# Band gaps of crystals that contain selenium

This table holds the calculated band gaps of 15 crystals that contain selenium. The calculations were done in GPAW at the PBEsol+SOC level. The atomic positions and cell shapes were relaxed with PBE first. Unlike the other columns, the mean atomic mass is simply worked out from the formula.

<table>
<tr><th>crystal</th><th>band gap (eV)</th><th>mean atomic mass (u)</th></tr>
<tr><td>GaInTeSe (P2/m)</td><td>0.000</td><td>97.78</td></tr>
<tr><td>InSe (rock salt)</td><td>0.000</td><td>96.90</td></tr>
<tr><td>TiWSe2 (P-3m1)</td><td>0.000</td><td>97.41</td></tr>
<tr><td>Pd2TeSe (P-6m2)</td><td>0.000</td><td>104.85</td></tr>
<tr><td>TiMoSe2 (P-3m1)</td><td>0.000</td><td>75.44</td></tr>
<tr><td>RuGeSe4 (Cmmm)</td><td>0.000</td><td>81.60</td></tr>
<tr><td>Cu2SeS (P3m1)</td><td>0.000</td><td>59.53</td></tr>
<tr><td>Cd2SeS (Pmn2_1)</td><td>0.461</td><td>83.96</td></tr>
<tr><td>Zn2TeSe (P-4m2)</td><td>0.504</td><td>84.33</td></tr>
<tr><td>ZnCdSeS (Pmm2)</td><td>0.704</td><td>72.21</td></tr>
<tr><td>ZnSe (wurtzite)</td><td>0.940</td><td>72.18</td></tr>
<tr><td>Zn2SeS (Pmn2_1)</td><td>1.240</td><td>60.45</td></tr>
<tr><td>Al2SeS (Pmn2_1)</td><td>1.626</td><td>41.25</td></tr>
<tr><td>MgZnSeS (Pmm2)</td><td>1.772</td><td>50.18</td></tr>
<tr><td>Mg2SeS (Pmn2_1)</td><td>2.476</td><td>39.91</td></tr>
</table>

Crystals with a larger band gap mostly have a lower mean atomic mass. This does not hold for Zn2TeSe and Cu2SeS. The band gap of Zn2TeSe is larger (0.504 eV against 0.000 eV), but its mean atomic mass of 84.33 u is higher than the 59.53 u of Cu2SeS.